The outward shift of the neighbours, defect formation energy and density of states near the Fermi level of 12 point defects in crystals that contain carbon were obtained from PBEsol calculations performed with Quantum ESPRESSO and are collected in the table.

| crystal | crystal structure | defect | mean outward shift of neighbours (Å) | defect formation energy (eV) | DOS within 0.4 eV of the Fermi level (states/eV per atom) |
|---|---|---|---|---|---|
| NbSi2C3 | P3m1 | Si-on-Nb antisite, cell of 24 atoms | −0.155 | −0.54 | 0.263 |
| TaNbC2 | P4/mmm | Nb-on-Ta antisite, cell of 32 atoms | 0.011 | 0.09 | 0.339 |
| TaC | I4/mmm | C vacancy, −1.6% biaxial strain in the (001) plane, cell of 31 atoms | 0.023 | 0.53 | 0.312 |
| TiTaC2 | R-3m | C vacancy (next to 6 Ta), cell of 31 atoms | 0.023 | 0.62 | 0.293 |
| TiTaNbC3 | Imm2 | Nb-on-Ti antisite, cell of 30 atoms | 0.027 | 0.82 | 0.314 |
| Zr4Al2CN | P-3m1 | Zr-on-Al antisite, cell of 32 atoms | 0.017 | 1.17 | 0.494 |
| ZrHfC2 | R-3m | C vacancy (next to 6 Zr), cell of 31 atoms | 0.069 | 1.32 | 0.204 |
| Zr2InC | P6_3/mmc | Zr-on-In antisite, cell of 32 atoms | 0.002 | 1.40 | 0.462 |
| Nb3AlC2 | P6_3/mmc | Nb-on-Al antisite, cell of 48 atoms | 0.017 | 1.70 | 0.355 |
| ZrNbCN | P4/mmm | N vacancy, cell of 31 atoms | 0.069 | 3.14 | 0.373 |
| Mn6GaInC2 | Fm-3m | Ga vacancy, cell of 39 atoms | 0.122 | 3.14 | 0.867 |
| Zr6AlSiC4 | P-6m2 | Zr vacancy (site 2 of 3), cell of 35 atoms | 0.166 | 5.52 | 0.305 |

The outward shift of the neighbours ranges from −0.155 Å for the Si-on-Nb antisite in NbSi2C3 to 0.166 Å for the Zr vacancy in Zr6AlSiC4. Where the outward shift of the neighbours is larger, the defect formation energy is mostly higher too. A departure from this tendency is seen for the C vacancy in TaC and the Zr-on-In antisite in Zr2InC. Although the outward shift of the neighbours of the C vacancy in TaC (0.023 Å) is larger than that of the Zr-on-In antisite in Zr2InC (0.002 Å), its defect formation energy is lower, at 0.53 eV against 1.40 eV. The defects are treated as neutral, and their energies refer to atoms exchanged with the pure elements.